Minimum direct gaps across crystals of space group Cm

Minimum direct gaps, calculated with GLLB-SC in GPAW, for 12 crystals of space group Cm. Values are below. Geometry came from an earlier relaxation with r2SCAN, not with the method used here. Mean atomic mass was taken from the chemical formula. No calculation involved.

| crystal | minimum direct gap (eV) | mean atomic mass (u) |
|---|---|---|
| B2SbAs | 0.893 | 54.6 |
| Ge2SnS3 | 0.734 | 60.0 |
| AlIn3P4 | 2.121 | 61.9 |
| Si2Ge2Sn | 0.824 | 64.0 |
| AlGa2In2As5 | 0.742 | 77.1 |
| Cd5PbS6 | 2.625 | 80.1 |
| Ge2SnSe3 | 0.617 | 83.5 |
| Cd3HgSe2S2 | 1.124 | 95.0 |
| Cd2Bi2S4IBr | 3.192 | 97.8 |
| Ge2SnTe3 | 0.860 | 107.8 |
| Zn2CdHgTe4 | 0.832 | 119.3 |
| Ge2Bi2Te5 | 0.728 | 133.5 |

Mean atomic mass and minimum direct gap do not follow each other here in any clear way. Average minimum direct gap: 1.943 eV over the 4 crystals that contain cadmium, 0.940 eV over all others. Minimum direct gap runs from 0.617 eV for Ge2SnSe3 up to 3.192 eV for Cd2Bi2S4IBr.

Not all of these crystals may be possible to make. Calculations of this kind cannot tell. Some are only known on paper.